Calculated mean nearest-neighbour distance and surface energy of films with (001) faces

This table holds calculated values of the mean nearest-neighbour distance and surface energy for 7 films with (001) faces, obtained with PET-OMAD-S+D3(BJ) in UPET 0.3.1.

\begin{tabular}{lrrrr}
\hline
crystal & crystal structure & film & mean nearest-neighbour distance (Å) & surface energy (J/m²) \\
\hline
AlGaInN3(001) & P2\_1 & 9.8 Å & 1.90 & 2.4 \\
SrSnO3(001) & Pnma & 5.8 Å & 2.07 & 1.5 \\
YN(001) & rock salt & 9.8 Å & 2.33 & 1.7 \\
LiCl(001) & rock salt & 15.4 Å & 2.46 & 0.4 \\
LiF(001) & rock salt & 4.0 Å & 1.98 & 0.7 \\
ReTeS(001) & F-43m & 15.0 Å & 2.45 & 1.0 \\
NaBr(001) & rock salt & 11.9 Å & 2.89 & 0.3 \\
\hline
\end{tabular}

The mean nearest-neighbour distance ranges from 1.90 Å for AlGaInN3(001) to 2.89 Å for NaBr(001). The mean nearest-neighbour distance and the surface energy largely run against each other: a larger mean nearest-neighbour distance usually comes with a lower surface energy. YN(001) and LiF(001) go against this tendency: YN(001) has the larger mean nearest-neighbour distance (2.33 Å against 1.98 Å), yet its surface energy is higher (1.7 J/m² against 0.7 J/m²).